The following table summarizes the volume per atom and Fermi velocity of 9 crystals of three elements, as calculated with VASP 6.6.1 at the HSE06 level.

| crystal | structure | volume per atom (Å³) | mean Fermi velocity (×10⁵ m/s) |
|---|---|---|---|
| HgCdTe2 | P4/mmm | 28.036 | 7.31 |
| PdPtSi | half-Heusler | 15.243 | 7.90 |
| PtIrSi | half-Heusler | 14.812 | 13.06 |
| PtRhSi | half-Heusler | 14.628 | 11.50 |
| Li2AlPd | F-43m | 13.979 | 10.27 |
| Li2AlPt | F-43m | 13.550 | 10.41 |
| Li2GaRh | F-43m | 13.126 | 9.63 |
| TaCo2Ru | P4/mmm | 12.511 | 5.98 |
| Co2RuMo | P4/mmm | 11.993 | 7.35 |

The Fermi velocity ranges from 5.98 ×10⁵ m/s for TaCo2Ru to 13.06 ×10⁵ m/s for PtIrSi. For the crystals in the table, the Fermi velocity gives no clear indication of the volume per atom.